### Crystals of two elements: volume per atom, density and maximum atomic spin moment

VASP calculations with PBEsol give the volume per atom, density and maximum atomic spin moment of the 6 crystals of two elements listed here.

```
crystal    structure  volume per atom (Å³)  density (g/cm³)  max. spin moment of an atom (μB)
NdSb       rock salt                 31.44            7.025                               3.0
HoAs       rock salt                 23.46            8.488                               3.7
GdRu2    cubic Laves                 17.36           11.456                               6.8
Al3Co2          R-3m                 12.75            5.178                               0.6
Fe3Pt           R-3m                 12.61           11.935                               2.7
TaCo3         I4/mmm                 11.75           12.641                               0.9
```

Among these crystals, NdSb shows the largest volume per atom and TaCo3 the smallest, with 31.44 Å³ and 11.75 Å³. Crystals with a higher density mostly have a smaller volume per atom. An exception is HoAs: its density is higher than that of Al3Co2 (8.488 g/cm³ against 5.178 g/cm³), yet its volume per atom is larger (23.46 Å³ against 12.75 Å³). Although HoAs has the larger volume per atom, it is the denser of the two. Its atoms are heavier on average, 119.9 u against 39.8 u for Al3Co2.